## Calculated lattice parameter b and lattice parameter a for a set of crystals of space group F222

This screening covered 10 crystals of space group F222. Their lattice parameter b and lattice parameter a were computed with PBEsol in CP2K and are collected in the table.

| crystal | b (Å) | a (Å) |
|---|---|---|
| SiCO4 | 8.79 | 4.1898 |
| TiTaSi4 | 8.27 | 4.7892 |
| HfWSi4 | 8.42 | 4.7909 |
| TiNbSi4 | 8.29 | 4.7999 |
| TiTaSi2Ge2 | 8.48 | 4.9186 |
| TiNbSi2Ge2 | 8.49 | 4.9242 |
| TiSiO4 | 10.21 | 4.9657 |
| HfTiSi2Ge2 | 8.60 | 5.0205 |
| HfSiO4 | 10.64 | 5.0732 |
| ZrSiO4 | 10.77 | 5.0971 |

ZrSiO4 has the largest lattice parameter b in the set, at 10.77 Å, while the smallest lattice parameter b belongs to TiTaSi4, at 8.27 Å. Where the lattice parameter a is larger, the lattice parameter b is usually larger too. TiNbSi4 goes against the trend when set beside SiCO4. Its lattice parameter a is larger, 4.7999 Å against 4.1898 Å, while its lattice parameter b is smaller, 8.29 Å against 8.79 Å. Mean lattice parameter b: 10.10 Å for the 4 crystals that contain oxygen, 8.43 Å for all others.